The table lists the net spin moment per atom, density, formation energy and volume per atom of 8 crystals that contain manganese, calculated with PBEsol in VASP 6.6.1.

```json
[
  {"crystal": "LuMnCoSi2", "structure": "I-4m2", "net moment per atom (μB)": 0.2, "density (g/cm³)": 8.054, "formation energy (eV/atom)": -0.7424, "volume per atom (Å³)": 14.227},
  {"crystal": "TiMnSi2", "structure": "Pmn2_1", "net moment per atom (μB)": 0.2, "density (g/cm³)": 5.141, "formation energy (eV/atom)": -0.5946, "volume per atom (Å³)": 12.837},
  {"crystal": "Cs2MnH5F", "structure": "I4mm", "net moment per atom (μB)": 0.3, "density (g/cm³)": 3.393, "formation energy (eV/atom)": -0.5886, "volume per atom (Å³)": 18.748},
  {"crystal": "MnNiRhGe", "structure": "F-43m", "net moment per atom (μB)": 1.0, "density (g/cm³)": 9.458, "formation energy (eV/atom)": -0.2799, "volume per atom (Å³)": 12.693},
  {"crystal": "Mn6Ga2Fe6AsP", "structure": "I-42m", "net moment per atom (μB)": 1.5, "density (g/cm³)": 8.277, "formation energy (eV/atom)": -0.1363, "volume per atom (Å³)": 11.411},
  {"crystal": "MnAl2ReGe2", "structure": "P-4m2", "net moment per atom (μB)": 0.5, "density (g/cm³)": 7.808, "formation energy (eV/atom)": -0.1231, "volume per atom (Å³)": 15.610},
  {"crystal": "MnFe3Co2Ni6", "structure": "Pm", "net moment per atom (μB)": 1.5, "density (g/cm³)": 8.902, "formation energy (eV/atom)": -0.0118, "volume per atom (Å³)": 10.765},
  {"crystal": "Mn3Zn4Mo", "structure": "P4/mmm", "net moment per atom (μB)": 1.2, "density (g/cm³)": 8.134, "formation energy (eV/atom)": 0.1680, "volume per atom (Å³)": 13.328}
]
```

On the whole, the crystals whose density is higher are those whose volume per atom is smaller. The trend does not hold everywhere. Compared with TiMnSi2, LuMnCoSi2 has a higher density (8.054 g/cm³ against 5.141 g/cm³), but its volume per atom is larger (14.227 Å³ against 12.837 Å³).

Despite a larger volume per atom, LuMnCoSi2 has the greater density, since its atoms are heavier on average (69 u against 40 u for TiMnSi2). With density defined as mean atomic mass over volume per atom, the mass difference settles the comparison. The volume per atom ranges from 10.765 Å³ for MnFe3Co2Ni6 to 18.748 Å³ for Cs2MnH5F.